Films that contain arsenic: calculated mean nearest-neighbour distance and electron affinity

For 10 films that contain arsenic I calculated the mean nearest-neighbour distance and electron affinity with PBE in GPAW 26.7.0. The results are in the table that follows.

| crystal | crystal structure | film | mean nearest-neighbour distance (Å) | electron affinity (eV) |
|---|---|---|---|---|
| Ga2AsP(11-20) | R3m | 7.8 Å | 2.40 | 3.968 |
| CrCuAsBr(11-20) | R3m | 5.6 Å | 2.35 | 3.661 |
| AlBAs2(11-20) | – | 9 Å, As at the surface | 2.17 | 4.489 |
| Al2AsP(010) | Cm | 9.9 Å | 2.39 | 4.585 |
| SrCo2As2(101) | I4/mmm | 3.8 Å | 2.44 | 4.314 |
| Al3As2P(110) | – | 12 Å, P at the surface | 2.41 | 4.367 |
| GaIn2SbAs2(11-20) | P3m1 | 8.8 Å | 2.60 | 4.034 |
| Al3AsP2(010) | Imm2 | 5.9 Å | 2.38 | 5.115 |
| SrNi2As2(101) | I4/mmm | 3.9 Å | 2.44 | 4.500 |
| Al4InAs2P3(010) | Cm | 4.0 Å | 2.36 | 3.687 |

Electron affinity and mean nearest-neighbour distance do not appear to be related in any obvious way here. Of all entries, Al3AsP2(010) shows the largest electron affinity (5.115 eV), while CrCuAsBr(11-20) shows the smallest electron affinity (3.661 eV).